Crystals of space group I-4m2 that contain carbon, calculated minimum direct gap and lattice parameter a

The table lists 6 crystals of space group I-4m2 that contain carbon with their minimum direct gap and lattice parameter a, calculated with LDA in CP2K 2026.2.

| crystal | minimum direct gap (eV) | a (Å) |
|---|---|---|
| Si2CO2 | 2.7 | 2.9196 |
| Si2SnC3 | 1.9 | 3.1985 |
| Si4GeC5 | 1.6 | 3.0821 |
| Si2C3 | 1.6 | 2.9405 |
| Si2PbC3 | 1.4 | 3.2322 |
| Ti2CO2 | 0.7 | 3.2408 |

A tendency is seen for the lattice parameter a to be smaller in crystals whose minimum direct gap is larger. Si2SnC3 and Si2C3 run against this. Si2SnC3 has the larger minimum direct gap (1.9 eV against 1.6 eV), but its lattice parameter a, 3.1985 Å, is larger than the 2.9405 Å of Si2C3. The lattice parameter a ranges from 2.9196 Å for Si2CO2 to 3.2408 Å for Ti2CO2.